Here you will find 11 crystals of space group I4/mmm that contain platinum with their c-axis Drude plasma energy and minimum optical phonon frequency, each value calculated using r2SCAN as implemented in the unnamed plane-wave code.

```
crystal  c-axis Drude plasma energy (eV)  min. optical phonon at Γ (cm⁻¹)
Pt2Si                                9.3                           136.46
PtRhRu2                              9.0                           152.35
PdPt3                                6.2                           104.09
CuPt2                                5.6                            93.53
NiCu2Pt                              5.4                           142.25
NbPt2                                4.8                           107.52
Ta2PtRu                              4.8                           111.14
Cu2PtRh                              4.7                           101.56
Pt3W                                 4.0                           100.99
Pt2Mo                                2.3                            71.60
Pt2W                                 2.0                            62.32
```

As a rough rule in this set, the higher the minimum optical phonon frequency, the higher the c-axis Drude plasma energy, with some pairs breaking the pattern. A case that breaks the pattern is NbPt2. Its minimum optical phonon frequency of 107.52 cm⁻¹ is higher than the 93.53 cm⁻¹ of CuPt2, and yet its c-axis Drude plasma energy, at 4.8 eV, is lower than the 5.6 eV of CuPt2.